The following table gives elastic constant C11, transverse speed of sound and lattice parameter a for 13 crystals of the Cu3Au type. The values were obtained from SevenNet-0 calculations performed with SevenNet 0.13.0.

| crystal | C11 (GPa) | transverse speed of sound (km/s) | a (Å) |
|---|---|---|---|
| Li3Cu | 35.94 | 1.777 | 3.931 |
| ScIn3 | 68.54 | 1.033 | 4.541 |
| MnAl3 | 93.72 | 2.100 | 3.838 |
| NiAg3 | 109.54 | 1.517 | 4.017 |
| Zr3Ga | 119.33 | 1.449 | 4.362 |
| CrAu3 | 141.10 | 0.499 | 4.117 |
| NiAu3 | 166.44 | 0.923 | 4.029 |
| NiCu3 | 188.78 | 2.159 | 3.591 |
| Ni3Sn | 226.62 | 2.372 | 3.728 |
| ThRh3 | 227.80 | 1.767 | 4.140 |
| Ni3Cu | 231.20 | 2.638 | 3.529 |
| ScPt3 | 231.80 | 1.608 | 4.008 |
| TiNi3 | 263.59 | 2.734 | 3.607 |

Of all entries, the transverse speed of sound is highest for TiNi3, at 2.734 km/s, and lowest for CrAu3, at 0.499 km/s. In general, the transverse speed of sound is lower where the lattice parameter a is larger, although the trend is not strict. ScIn3 and CrAu3 run against this tendency. The lattice parameter a of ScIn3 is larger (4.541 Å against 4.117 Å), yet its transverse speed of sound is higher (1.033 km/s against 0.499 km/s). A close agreement in lattice parameter a between CrAu3 (4.117 Å) and ThRh3 (4.140 Å) is not reflected in their transverse speed of sound, which is 0.499 km/s for CrAu3 and 1.767 km/s for ThRh3.